## Calculated density and mean nearest-neighbour distance for crystals of two elements

This table holds density and mean nearest-neighbour distance for 11 crystals of two elements. The values come from PET-MAD-S 1.6 calculations run in UPET. The mean atomic mass needs no calculation, since the formula already fixes it.

```json
[
  {"crystal": "Al2Ir (P4/mmm)", "density (g/cm³)": 8.12, "mean atomic mass (u)": 82.06, "mean nearest-neighbour distance (Å)": 2.5425},
  {"crystal": "AgAu3 (Cu3Au type)", "density (g/cm³)": 16.40, "mean atomic mass (u)": 174.69, "mean nearest-neighbour distance (Å)": 2.9245},
  {"crystal": "AlN (P6_3/mmc)", "density (g/cm³)": 3.47, "mean atomic mass (u)": 20.49, "mean nearest-neighbour distance (Å)": 1.9063},
  {"crystal": "V2W3 (C2/m)", "density (g/cm³)": 14.42, "mean atomic mass (u)": 130.68, "mean nearest-neighbour distance (Å)": 2.6297},
  {"crystal": "Si9Pb (R3m)", "density (g/cm³)": 3.49, "mean atomic mass (u)": 46.00, "mean nearest-neighbour distance (Å)": 2.3815},
  {"crystal": "Ga5Pb3 (C222)", "density (g/cm³)": 8.38, "mean atomic mass (u)": 121.28, "mean nearest-neighbour distance (Å)": 2.7954},
  {"crystal": "CdSb (Pbca)", "density (g/cm³)": 6.64, "mean atomic mass (u)": 117.09, "mean nearest-neighbour distance (Å)": 2.8253},
  {"crystal": "Nb2N (P-31m)", "density (g/cm³)": 8.17, "mean atomic mass (u)": 66.61, "mean nearest-neighbour distance (Å)": 2.1630},
  {"crystal": "WSi2 (P6_222)", "density (g/cm³)": 10.02, "mean atomic mass (u)": 80.00, "mean nearest-neighbour distance (Å)": 2.5593},
  {"crystal": "InS (I4/mcm)", "density (g/cm³)": 4.77, "mean atomic mass (u)": 73.44, "mean nearest-neighbour distance (Å)": 2.7007},
  {"crystal": "VGe2 (I4/mmm)", "density (g/cm³)": 7.59, "mean atomic mass (u)": 65.40, "mean nearest-neighbour distance (Å)": 2.6464}
]
```

- The highest density in the table belongs to AgAu3, at 16.40 g/cm³. At the other end is AlN, with 3.47 g/cm³.
- In most pairs, the crystal with the higher mean atomic mass also has the higher density.
- Compare CdSb with Nb2N. With 117.09 u, CdSb has a higher mean atomic mass than Nb2N (66.61 u), and still its density of 6.64 g/cm³ is lower than that of Nb2N, which is 8.17 g/cm³.
- CdSb is less dense than Nb2N even though its atoms are heavier. The reason is that they take up more room, 29.299 Å³ per atom against 13.530 Å³.